# Table of ionisation energy, surface energy and band gap: films with (100) faces

Below are the ionisation energy, surface energy and band gap of 13 films with (100) faces, as calculated using PBE in GPAW.

| crystal | crystal structure | film | ionisation energy (eV) | surface energy (J/m²) | band gap (eV) |
|---|---|---|---|---|---|
| Pb5SeS4(100) | C2/m | 18.5 Å | 4.568 | 0.34 | 0.650 |
| Sc2GeTe3Se(100) | Imm2 | 8.7 Å | 4.676 | 0.19 | 0.499 |
| Al2Ga2InSb5(100) | Imm2 | 8.9 Å | 4.690 | 0.46 | 0.789 |
| In3Sb2As(100) | Imm2 | 6.9 Å | 4.708 | 0.40 | 0.394 |
| ZrHfO4(100) | Pmmn | 5.4 Å | 4.863 | 1.66 | 2.595 |
| GaAlAs2(100) | P-4m2 | 6.1 Å | 5.180 | 0.68 | 0.328 |
| Ga2TeS2(100) | I4_1md | 7.2 Å | 5.295 | 0.34 | 2.001 |
| Bi2Se3(100) | Pnma | 17.5 Å | 5.346 | 0.05 | 0.950 |
| Na4AgCl5(100) | Immm | 8.0 Å | 5.630 | 0.29 | 2.515 |
| BaSeO4(100) | Pnma | 13.7 Å | 5.687 | 0.44 | 3.517 |
| Na3AsSe4(100) | P-42_1c | 7.4 Å | 5.750 | 0.19 | 1.539 |
| ZrGeO4(100) | I-4m2 | 3.9 Å | 7.731 | 0.67 | 3.129 |
| MgF2(100) | rutile | 11.7 Å | 9.500 | 0.64 | 6.420 |

For band gap, the extremes are MgF2(100) at 6.420 eV and GaAlAs2(100) at 0.328 eV, the former being the largest and the latter the smallest in the table. Crystals whose band gap is larger mostly show a higher ionisation energy as well. Compare Pb5SeS4(100) with GaAlAs2(100): band gap 0.650 eV against 0.328 eV, ionisation energy 4.568 eV against 5.180 eV. Here the larger band gap comes with a lower ionisation energy, contrary to the tendency. Splitting the table, the 3 crystals that contain arsenic give a mean band gap of 0.754 eV and the others 2.307 eV.